A table of band gap and Young's modulus for crystals that contain zinc

Calculated values of band gap and Young's modulus for 13 crystals that contain zinc are collected in the table. All calculations used HSE06 and were run in the unnamed code.

| crystal | band gap (eV) | Young's modulus (GPa) |
|---|---|---|
| ZnCo2Si (P4/mmm) | 0.0 | 266.8 |
| ZnSnO3 (R3c) | 3.2 | 225.4 |
| Sc3ZnO (Pm-3m) | 0.0 | 201.3 |
| ZnSiP2 (P-4m2) | 1.5 | 142.6 |
| ZnO (wurtzite) | 2.5 | 127.0 |
| HfZn3Ga3 (R-3m) | 0.0 | 123.9 |
| ZnGaCuS3 (Cm) | 1.8 | 91.8 |
| Zn2SeO (P-4m2) | 1.5 | 90.9 |
| ZnS (wurtzite) | 3.3 | 88.7 |
| Y3Zn2Cu (P4/mmm) | 0.0 | 86.5 |
| Zn2Ge (antifluorite) | 0.0 | 69.8 |
| MgZnS2 (P3m1) | 3.6 | 67.9 |
| ZnTe (R3m) | 2.2 | 61.5 |

ZnCo2Si has the highest Young's modulus in the table, at 266.8 GPa, and ZnTe the lowest, at 61.5 GPa. Across the table, the Young's modulus varies without evident dependence on the band gap. Crystals that contain sulfur, 3 in number, average 82.8 GPa in Young's modulus, while the remainder average 139.6 GPa.